Lattice parameter b, lattice parameter a and effective electron mass for a set of crystals of space group Pmm2 that contain chlorine

For each of 6 crystals of space group Pmm2 that contain chlorine, the table lists the lattice parameter b, lattice parameter a and effective electron mass. These are computed values, obtained with r2SCAN as implemented in the unnamed code.

```
crystal         b (Å)  a (Å)  electron mass (mₑ)
Rb2Pb2IBr2Cl3   6.163  5.609                 0.3
Cs2Pb2IBr2Cl3   6.173  5.643                 0.3
CsRbPb2IBr2Cl3  6.181  5.621                 0.2
Cs2Cd2Br3Cl3    7.637  5.408                 0.2
Cs2Sn2Br3Cl3    8.141  5.703                 0.3
Cs2Ba2Br3Cl3    8.720  6.065                 0.4
```

The lattice parameter a ranges from 5.408 Å for Cs2Cd2Br3Cl3 to 6.065 Å for Cs2Ba2Br3Cl3. If one sorts the crystals by lattice parameter a, the effective electron mass mostly increases along with it: a larger lattice parameter a tends to come with a larger effective electron mass. One exception is CsRbPb2IBr2Cl3. Its lattice parameter a is larger than that of Rb2Pb2IBr2Cl3 (5.621 Å against 5.609 Å), and still its effective electron mass, at 0.2 mₑ, is smaller than that of Rb2Pb2IBr2Cl3, at 0.3 mₑ.